### Results on density of states near the Fermi level, formation energy, mean nearest-neighbour distance and density for crystals that contain thorium

Calculations with PBEsol in VASP have now been completed for 11 crystals that contain thorium, and the table presents the resulting density of states near the Fermi level, formation energy, mean nearest-neighbour distance and density.

| crystal | DOS within 0.2 eV of the Fermi level (states/eV per atom) | formation energy (eV/atom) | mean nearest-neighbour distance (Å) | density (g/cm³) |
|---|---|---|---|---|
| ThPb (CsCl type) | 1.67 | -0.233 | 3.361 | 12.5 |
| ThCu2Si2 (I4/mmm) | 0.28 | -0.630 | 2.533 | 8.5 |
| Th2BiIO2 (P4mm) | 0.08 | -2.444 | 2.690 | 10.5 |
| ThZn4C4 (I4/m) | 0.76 | 0.745 | 2.104 | 7.9 |
| ThIr2 (cubic Laves) | 0.96 | -0.810 | 2.850 | 18.5 |
| ThMg2 (cubic Laves) | 0.89 | 0.026 | 3.165 | 6.1 |
| Th2Cu (I4/mcm) | 1.10 | -0.093 | 2.975 | 11.9 |
| ThAl4C4 (I4/m) | 0.10 | -0.234 | 2.060 | 5.8 |
| ThAu2Si2 (I4/mmm) | 0.33 | -0.630 | 2.594 | 12.1 |
| ThRu2 (cubic Laves) | 1.20 | -0.276 | 2.831 | 13.3 |
| ThBi (R-3m) | 1.06 | -0.301 | 3.357 | 12.2 |

On the whole, mean nearest-neighbour distance and density of states near the Fermi level move in the same direction across the table, although individual crystals depart from this. The comparison of Th2BiIO2 with ThZn4C4 runs against this tendency. Although the mean nearest-neighbour distance of Th2BiIO2 is larger, at 2.690 Å compared with 2.104 Å, its density of states near the Fermi level of 0.08 states/eV per atom is lower than the 0.76 states/eV per atom of ThZn4C4. A further exception is found for ThMg2 and ThRu2. The mean nearest-neighbour distance of ThMg2 is larger (3.165 Å against 2.831 Å), yet its density of states near the Fermi level is lower than that of ThRu2 (0.89 states/eV per atom against 1.20 states/eV per atom).